Table of net spin moment per atom outside the frozen 4f shells and volume per atom for crystals that contain cobalt

The following values of net spin moment per atom outside the frozen 4f shells and volume per atom were obtained from PBE calculations in VASP 6.6.1 for 8 crystals that contain cobalt.

| crystal | net moment per atom, without frozen 4f (μB) | volume per atom (Å³) |
|---|---|---|
| Sm3Co11B4 (P6/mmm) | 0.4 | 12.11 |
| Sm2Fe5Co12C (C2/m) | 1.4 | 12.69 |
| Tm2Al3Co14 (R-3m) | 0.9 | 12.82 |
| Pr2Cr3Co14 (R-3m) | 0.6 | 12.98 |
| Er2Fe2CoCu (Amm2) | 0.7 | 15.72 |
| Er2CoSi2 (C2/m) | 0.0 | 18.33 |
| Tb3Co2Ge3 (Cmcm) | 0.0 | 19.29 |
| Dy6Co3Sn14 (Pmm2) | 0.0 | 23.96 |

The table shows a tendency for the net spin moment per atom outside the frozen 4f shells to be smaller in crystals whose volume per atom is larger. One exception concerns Tm2Al3Co14 and Sm3Co11B4. The volume per atom is larger for Tm2Al3Co14 (12.82 Å³) than for Sm3Co11B4 (12.11 Å³), while the net spin moment per atom outside the frozen 4f shells of Tm2Al3Co14, at 0.9 μB, is larger than that of Sm3Co11B4, at 0.4 μB.